Below you will find 11 crystals of space group R3m with their longitudinal speed of sound and shear modulus, all of them computed with MACE-MPA-0 in MACE.

```
crystal      longitudinal speed of sound (km/s)  shear modulus (GPa)
MgScGa3CdO8                                 6.6                 58.9
HfTiC                                       5.0                 62.8
Zn3Cu2O5                                    5.4                 25.6
TiSbO3                                      5.2                 34.6
AgSnTeSe                                    3.2                 16.4
ZrHf4C4N                                    6.8                194.1
MgZnSe2                                     4.4                 20.8
Al5SbAs4                                    5.6                 31.6
Ga4InP5                                     5.6                 38.9
HfMoCN                                      5.9                114.2
SrCaRh3O8                                   5.4                 33.1
```

As a rule, a higher longitudinal speed of sound goes with a higher shear modulus in this table, with some exceptions. Compare Al5SbAs4 and HfTiC: the longitudinal speed of sound is higher for Al5SbAs4 (5.6 km/s, against 5.0 km/s), but the shear modulus is lower (31.6 GPa, against 62.8 GPa). ZrHf4C4N has the highest longitudinal speed of sound in the table, 6.8 km/s, and AgSnTeSe the lowest, 3.2 km/s.